# Table of volume per atom and density for crystals that contain sulfur

For 13 crystals that contain sulfur, volume per atom and density were calculated with r2SCAN using VASP 6.6.1 and are tabulated below.

\begin{tabular}{lrrr}
\hline
crystal & structure & volume per atom (Å³) & density (g/cm³) \\
\hline
BaTiSO2 & P4/mmm & 16.17 & 5.1 \\
BaSnS3 & P4mm & 27.89 & 4.2 \\
Li2VCuS4 & P-42m & 23.54 & 2.3 \\
MgCd4HgSeS5 & Cm & 25.65 & 4.9 \\
Sr2SO & P4/mmm & 23.07 & 4.0 \\
K8SeS3 & Pm-3m & 34.83 & 1.9 \\
Cd2TeS & P-4m2 & 30.13 & 5.3 \\
TiSnS4 & Cmmm & 21.43 & 3.8 \\
ZnGa2S4 & I-42m & 20.74 & 3.8 \\
CdSnS2 & P4/mmm & 22.21 & 5.5 \\
Sn4TeS3 & R-3m & 26.29 & 5.5 \\
BeCu2S2 & I4/mmm & 14.45 & 4.6 \\
PbSnS2 & Pmmm & 25.63 & 6.3 \\
\hline
\end{tabular}

The density does not follow the volume per atom in any clear way here. The relation used is density = mean atomic mass / volume per atom. In u and Å³, a factor of 1.6605 converts the result to g/cm³.